### Computed longitudinal speed of sound, Poisson's ratio and bulk modulus across a set of crystals of three elements

For each of 11 crystals of three elements, the following table gives the longitudinal speed of sound, Poisson's ratio and bulk modulus as calculated with MACE-MPA-0+D3(BJ) in MACE 0.3.16.

```
crystal   structure  longitudinal speed of sound (km/s)  Poisson's ratio  bulk modulus (GPa)
HfSiO4       Pmn2_1                                 7.4             0.27              237.25
HfSnO4       Pmn2_1                                 6.4             0.30              200.06
Lu3NbO7        Cmmm                                 5.9             0.27              173.28
MgHfO3          R32                                 6.0             0.29              157.44
CdBi2O6      Pmn2_1                                 4.5             0.29               95.00
Al3SbAs2       Imm2                                 5.5             0.32               77.29
Ca3GeO        Pm-3m                                 6.1             0.18               60.18
SrCa2Te3      P-3m1                                 4.0             0.23               38.46
Li2SnS3      Cmc2_1                                 4.4             0.32               36.89
Ti2N2O       Cmc2_1                                 4.6             0.19               30.34
Na3SbS4       I-43m                                 3.7             0.36               29.23
```

Of all entries, Na3SbS4 has the lowest bulk modulus at 29.23 GPa, whereas HfSiO4 reaches 237.25 GPa, the highest bulk modulus listed. There is a general tendency for the longitudinal speed of sound to be higher where the bulk modulus is higher. An exception is Lu3NbO7: its bulk modulus (173.28 GPa) is higher than that of Ca3GeO (60.18 GPa), yet its longitudinal speed of sound, 5.9 km/s, is lower than that of Ca3GeO (6.1 km/s). A mean bulk modulus of 198.25 GPa is found for the 3 entries that contain hafnium, while the remaining entries give 67.58 GPa.